# Calculated band gaps of crystals that contain magnesium

The entries in the table are the band gaps of 14 crystals that contain magnesium, computed with HSE06@PBE in GPAW. The crystal structures used here had been relaxed beforehand with PBEsol. Unlike the other columns, the mean atomic mass needs no calculation. It is fixed by the formula alone.

| crystal | structure | mean atomic mass (u) | band gap (eV) |
|---|---|---|---|
| MgCN2 | R-3m | 16.1 | 5.036 |
| MgH2 | rutile | 8.8 | 4.846 |
| Mg5CdO6 | C2/m | 27.5 | 4.549 |
| Mg3Al2N4 | C2/c | 20.3 | 4.048 |
| Mg2ZnS3 | I-4m2 | 35.0 | 3.995 |
| Mg2ZnCdO4 | C2/m | 36.3 | 3.536 |
| Mg5SnO6 | Cm | 28.0 | 2.709 |
| Mg2Pb2SeS3 | P3m1 | 79.8 | 2.167 |
| Mg3ZnCd2Te6 | Cm | 94.1 | 2.157 |
| MgZn2CdTe4 | Cm | 97.2 | 2.047 |
| MgZnHgS3 | P3m1 | 64.4 | 1.915 |
| Mg2HgTe2Se | P3m1 | 97.2 | 1.181 |
| CaMgGe | half-Heusler | 45.7 | 1.136 |
| MgCdHgTe3 | P3m1 | 120.0 | 1.092 |

The band gap ranges from 1.092 eV for MgCdHgTe3 to 5.036 eV for MgCN2. Crystals with a larger band gap tend to have a lower mean atomic mass, although the trend is not without exceptions. Mg3ZnCd2Te6 and CaMgGe go against this trend. Mg3ZnCd2Te6 has the larger band gap of the two (2.157 eV against 1.136 eV), yet its mean atomic mass, 94.1 u, is higher than that of CaMgGe, 45.7 u. Averaged over the 3 crystals that contain mercury, the band gap is 1.396 eV. For the remaining crystals the mean is 3.293 eV.